### Films with (110) faces: mean nearest-neighbour distance and work function

The following table collects the calculated mean nearest-neighbour distance and work function of 6 films with (110) faces. The calculations were carried out in SIESTA at the PW91 level.

| crystal | crystal structure | film | mean nearest-neighbour distance (Å) | work function (eV) |
|---|---|---|---|---|
| NaBi(110) | – | 12 Å, Na at the surface | 3.3665 | 3.20 |
| Na3Li2Bi5(110) | – | 12 Å, Li at the surface | 3.2756 | 3.82 |
| Au(110) | bcc | 11.7 Å | 2.8648 | 5.11 |
| Al2Pt(110) | antifluorite | 6.3 Å | 2.5471 | 4.38 |
| AgAu(110) | P4/mmm | 12.3 Å | 2.9070 | 4.43 |
| Na3Cd2Bi5(110) | – | 12 Å, Cd at the surface | 3.4037 | 4.16 |

The work function and the mean nearest-neighbour distance tend to move in opposite directions across the table. A counterexample is provided by Au(110) and Al2Pt(110). The work function is 5.11 eV for Au(110) and 4.38 eV for Al2Pt(110), so that of Au(110) is larger. The mean nearest-neighbour distance is 2.8648 Å for Au(110) and 2.5471 Å for Al2Pt(110), so that of Au(110) is larger. The largest work function in the table belongs to Au(110), with 5.11 eV, and the smallest to NaBi(110), with 3.20 eV. A mean work function of 3.73 eV is found for the 3 crystals that contain sodium, and one of 4.64 eV for the rest.